For 12 crystals of space group P-3m1, the density of states near the Fermi level and lattice parameter c were calculated with vdW-DF-cx, using VASP. The table collects the results. Mean atomic masses are given by the formula of each crystal and are not results of the calculations.

```
crystal   DOS within 0.2 eV of the Fermi level (states/eV per atom)  mean atomic mass (u)  c (Å)
Ti3Cu2Mo                                                       1.09                 61.11   5.30
Ti3MoSi2                                                       0.74                 49.29   5.22
Ti3MoGe2                                                       0.74                 64.14   5.29
Ti3Al2Mo                                                       0.46                 48.92   5.49
In2PN                                                          0.39                 68.66   6.62
CrAuTe2                                                        0.37                126.04   5.80
Hf2TiN3                                                        0.34                 74.48   7.60
Ga2PN                                                          0.32                 46.11   6.27
CrCuTe2                                                        0.31                 92.69   5.74
Al2PN                                                          0.30                 24.74   6.10
CrAgTe2                                                        0.29                103.77   6.18
Hf2TiC3                                                        0.15                 73.48   7.81
```

Crystals with a higher density of states near the Fermi level mostly have a smaller lattice parameter c. The tendency does not hold for In2PN and CrCuTe2. The density of states near the Fermi level of In2PN is higher (0.39 states/eV per atom against 0.31 states/eV per atom), but its lattice parameter c is larger (6.62 Å against 5.74 Å).